### Computed transverse speed of sound, shear modulus, volume per atom and maximum zone-centre phonon frequency without LO shift of crystals of space group Cmmm

Each row is one of 8 crystals of space group Cmmm, and the columns give the transverse speed of sound, shear modulus, volume per atom and maximum zone-centre phonon frequency without LO shift. The numbers are calculated, using PET-OMat-S as implemented in UPET 0.3.1.

```
crystal     transverse speed of sound (km/s)  shear modulus (GPa)  volume per atom (Å³)  max. phonon at Γ, no LO shift (cm⁻¹)
CrWSi4                                 4.663               162.15                12.922                                461.94
La3Al2FeO9                             4.146               113.98                11.193                                732.77
NbFeO4                                 3.927                78.10                11.624                                768.71
YRh2ReSi2                              3.218                93.54                16.452                                436.90
Co2PdPt                                2.604                88.33                13.360                                240.85
NbW3                                   2.568               106.14                16.621                                225.13
Cu3Rh                                  2.393                55.77                12.519                                262.78
NiCu9Pt2                               2.219                56.00                12.422                                235.92
```

- If you sort by transverse speed of sound, the shear modulus tends to climb along with it. It is a tendency, not a strict rule.
- One pair that breaks the pattern is NbFeO4 and NbW3. The transverse speed of sound of NbFeO4 is 3.927 km/s and that of NbW3 is 2.568 km/s, yet the shear modulus of NbFeO4, 78.10 GPa, is lower than the 106.14 GPa of NbW3.
- The shear modulus is highest for CrWSi4 (162.15 GPa) and lowest for Cu3Rh (55.77 GPa).